This entry collects minimum direct gaps of 7 crystals that contain oxygen. We calculated everything with optB88-vdW, using VASP 6.6.1. The crystal structures were relaxed beforehand with PBEsol. The mean atomic mass is not a calculated result. It follows directly from the formula.

| crystal | structure | mean atomic mass (u) | minimum direct gap (eV) |
|---|---|---|---|
| Ba2ScNbO6 | P4/mmm | 51 | 0.7 |
| SiGe3O8 | C2/m | 31 | 2.2 |
| Hf2GeO6 | P-3m1 | 58 | 2.3 |
| SrCa3O4 | C2/m | 34 | 3.8 |
| ScGaO3 | C2/m | 33 | 4.1 |
| Li3AsO4 | Pmn2_1 | 20 | 4.4 |
| Sc3GaO6 | R3 | 30 | 4.5 |

Of all crystals in the table, Sc3GaO6 has the largest minimum direct gap (4.5 eV) and Ba2ScNbO6 the smallest minimum direct gap (0.7 eV). Mean atomic mass and minimum direct gap tend to move in opposite directions here: where the mean atomic mass is higher, the minimum direct gap is mostly smaller. Compare SrCa3O4 with SiGe3O8: mean atomic mass is 34 u and 31 u, minimum direct gap is 3.8 eV and 2.2 eV. So SrCa3O4 has the higher mean atomic mass but the larger minimum direct gap.